## Computed change in volume per atom and distance to the site's neighbours for point defects in crystals that contain tellurium

This table lists the change in volume per atom and distance to the site's neighbours of 10 point defects in crystals that contain tellurium, calculated with PBE in GPAW 26.7.0.

| crystal | crystal structure | defect | change in volume (%) | mean distance to neighbours (Å) |
|---|---|---|---|---|
| GeSnTeSe | R3m | 25% Br | 2.75 | 3.11 |
| MgZnTe2 | Cm | 25% Ag | -1.04 | 2.78 |
| Ga2CdTe4 | I-4 | In-doped, cell of 35 atoms | 0.86 | 2.90 |
| MgTe | zinc blende | 12.5% Sb | 3.82 | 3.06 |
| Zn2Cd3Te5 | Imm2 | 10% Cl | 2.27 | 2.95 |
| Ge3TeSeS | Cm | Sb-doped, cell of 24 atoms | 0.29 | 2.77 |
| Sn2TeS3 | Ima2 | 16.7% Cl | 2.27 | 2.85 |
| Te2Se | C2 | Sb-doped, cell of 27 atoms | -1.79 | 2.79 |
| Cd4TeSe2S | Pmm2 | 25% P | -1.84 | 2.52 |
| HgCdTe2 | P3m1 | 25% Al | -0.28 | 2.70 |

There is a general tendency here: the distance to the site's neighbours is mostly larger where the change in volume per atom is larger. Sb-doped Ge3TeSeS doesn't follow this tendency: its change in volume per atom is larger than that of Sb-doped Te2Se (0.29 % against -1.79 %), yet its distance to the site's neighbours is smaller (2.77 Å against 2.79 Å).